**Formation energy, density and mean nearest-neighbour distance of crystals of two elements**

This table holds calculated formation energy, density and mean nearest-neighbour distance for 19 crystals of two elements. The method was PET-OMat-S, and the program was UPET 0.3.1. Unlike the other columns, mean atomic mass is taken from the formula, not calculated.

```
crystal,structure,formation energy (eV/atom),density (g/cm³),mean atomic mass (u),mean nearest-neighbour distance (Å)
Li3Cd,Fm-3m,-0.19,3.031,33,2.873
MgTi,P4/mmm,0.19,3.111,36,2.922
MgSe,R3m,-1.25,3.179,52,2.596
Al6Sn,C2/m,0.08,3.579,40,2.829
Al4Co,I4/m,-0.17,3.908,33,2.660
Al3Cu,I4/mmm,-0.03,3.978,36,2.773
LiIn2,CdI2 type,-0.19,5.575,79,3.017
V3Si,P6_3/mmc,-0.29,5.686,45,2.588
Ti2Nb,P-3m1,0.10,5.864,63,2.876
CrGa4,Im-3m,-0.13,6.025,66,2.456
NaPb,CsCl type,-0.14,6.656,115,3.341
FeCo3,Pmmm,0.02,8.720,58,2.479
CoCu3,Pmm2,0.13,8.948,62,2.493
CrMo2,I4/mmm,0.07,9.348,81,2.636
Pt2Si3,P6_3/mmc,-0.54,9.666,95,2.479
LaAu2,P6/mmm,-0.84,12.019,178,2.955
ZrTa2,cubic Laves,0.07,12.349,151,2.943
TaMo2,I4/mmm,-0.16,12.509,124,2.755
CuPt,R-3m,-0.17,15.426,129,2.665
```

Across these crystals, formation energy and mean atomic mass appear unrelated. Formation energy ranges from -1.25 eV/atom for MgSe to 0.19 eV/atom for MgTi.